## Results for crystals of two elements: Poisson's ratio and density

The table lists the Poisson's ratio and density of 8 crystals of two elements, as calculated with SevenNet-0 in SevenNet 0.13.0.

```json
[
  {"crystal": "MgZn2 (cubic Laves)", "Poisson's ratio": 0.410, "density (g/cm³)": 5.09},
  {"crystal": "Ag2Te (P2_1/c)", "Poisson's ratio": 0.395, "density (g/cm³)": 8.07},
  {"crystal": "SiGe7 (P-43m)", "Poisson's ratio": 0.342, "density (g/cm³)": 4.81},
  {"crystal": "Ga2Au (antifluorite)", "Poisson's ratio": 0.429, "density (g/cm³)": 9.33},
  {"crystal": "PdTe (NiAs type)", "Poisson's ratio": 0.467, "density (g/cm³)": 8.73},
  {"crystal": "ScAl2 (cubic Laves)", "Poisson's ratio": 0.341, "density (g/cm³)": 3.01},
  {"crystal": "YIn3 (Cu3Au type)", "Poisson's ratio": 0.397, "density (g/cm³)": 7.13},
  {"crystal": "FePt3 (Cu3Au type)", "Poisson's ratio": 0.400, "density (g/cm³)": 18.20}
]
```

The Poisson's ratio ranges from 0.341 for ScAl2 to 0.467 for PdTe. Crystals with a higher density mostly have a higher Poisson's ratio as well. Not all crystals follow this pattern. For Ag2Te, the density is 8.07 g/cm³ and thus higher than the 5.09 g/cm³ of MgZn2, while the Poisson's ratio of Ag2Te (0.395) is lower than that of MgZn2 (0.410).